Data on band gap and net spin moment per atom for sheets that contain manganese

Using GPAW with PBE, we calculated the band gap and net spin moment per atom of 6 sheets that contain manganese, and the results are collected in the table. Relaxation of the structures had been done with rev-vdW-DF2 ahead of these runs.

| crystal | form | band gap (eV) | net moment per atom (μB) |
|---|---|---|---|
| MnSiS3 | single layer | 0.000 | 0.482 |
| MnGeP2Se6 | 2 layers | 0.576 | 0.500 |
| MnPtS4 | 2 layers | 0.215 | 0.500 |
| MnSnCl6 | 2 layers | 1.104 | 0.625 |
| Mn2As3P2Cl3 | 2 layers | 0.000 | 0.856 |
| MnPS3 | single layer | 0.000 | 1.000 |

Between band gap and net spin moment per atom, the table shows no evident link.